Table of density of states near the Fermi level, volume per atom and formation energy: crystals of three elements

For 12 crystals of three elements we calculated the density of states near the Fermi level, volume per atom and formation energy with r2SCAN in VASP 6.6.1. The values are set out in the following table.

```json
[
  {"crystal": "GePb4C", "structure": "P3m1", "DOS within 0.2 eV of the Fermi level (states/eV per atom)": 0.40, "volume per atom (Å³)": 27.51, "formation energy (eV/atom)": 0.53},
  {"crystal": "AuPdPb4", "structure": "I422", "DOS within 0.2 eV of the Fermi level (states/eV per atom)": 0.42, "volume per atom (Å³)": 24.98, "formation energy (eV/atom)": -0.15},
  {"crystal": "Au2PdSn", "structure": "P-6m2", "DOS within 0.2 eV of the Fermi level (states/eV per atom)": 0.43, "volume per atom (Å³)": 20.76, "formation energy (eV/atom)": -0.01},
  {"crystal": "InPd2P", "structure": "Pmn2_1", "DOS within 0.2 eV of the Fermi level (states/eV per atom)": 0.26, "volume per atom (Å³)": 16.87, "formation energy (eV/atom)": -0.47},
  {"crystal": "TaNbP2", "structure": "R-3m", "DOS within 0.2 eV of the Fermi level (states/eV per atom)": 0.71, "volume per atom (Å³)": 16.15, "formation energy (eV/atom)": -0.59},
  {"crystal": "TiTaSi2", "structure": "Cmmm", "DOS within 0.2 eV of the Fermi level (states/eV per atom)": 0.46, "volume per atom (Å³)": 15.14, "formation energy (eV/atom)": -0.37},
  {"crystal": "Ti2GaB", "structure": "P6_3/mmc", "DOS within 0.2 eV of the Fermi level (states/eV per atom)": 0.57, "volume per atom (Å³)": 14.74, "formation energy (eV/atom)": -0.47},
  {"crystal": "NbAlC", "structure": "P4/nmm", "DOS within 0.2 eV of the Fermi level (states/eV per atom)": 0.45, "volume per atom (Å³)": 13.07, "formation energy (eV/atom)": -0.32},
  {"crystal": "Hf2NbC3", "structure": "I4/mmm", "DOS within 0.2 eV of the Fermi level (states/eV per atom)": 0.22, "volume per atom (Å³)": 12.00, "formation energy (eV/atom)": -1.03},
  {"crystal": "ZrCrN2", "structure": "P4/mmm", "DOS within 0.2 eV of the Fermi level (states/eV per atom)": 0.33, "volume per atom (Å³)": 10.94, "formation energy (eV/atom)": -1.36},
  {"crystal": "HfVN2", "structure": "R-3m", "DOS within 0.2 eV of the Fermi level (states/eV per atom)": 0.46, "volume per atom (Å³)": 10.17, "formation energy (eV/atom)": -1.57},
  {"crystal": "WGeO4", "structure": "P4/mmm", "DOS within 0.2 eV of the Fermi level (states/eV per atom)": 0.55, "volume per atom (Å³)": 9.62, "formation energy (eV/atom)": -1.54}
]
```

- The volume per atom ranges from 9.62 Å³ for WGeO4 to 27.51 Å³ for GePb4C.
- On the whole, crystals with a larger volume per atom also have a higher formation energy.
- Compare TaNbP2 with NbAlC: volume per atom 16.15 Å³ against 13.07 Å³, formation energy −0.59 eV/atom against −0.32 eV/atom. Here the larger volume per atom comes with a lower formation energy, contrary to the tendency.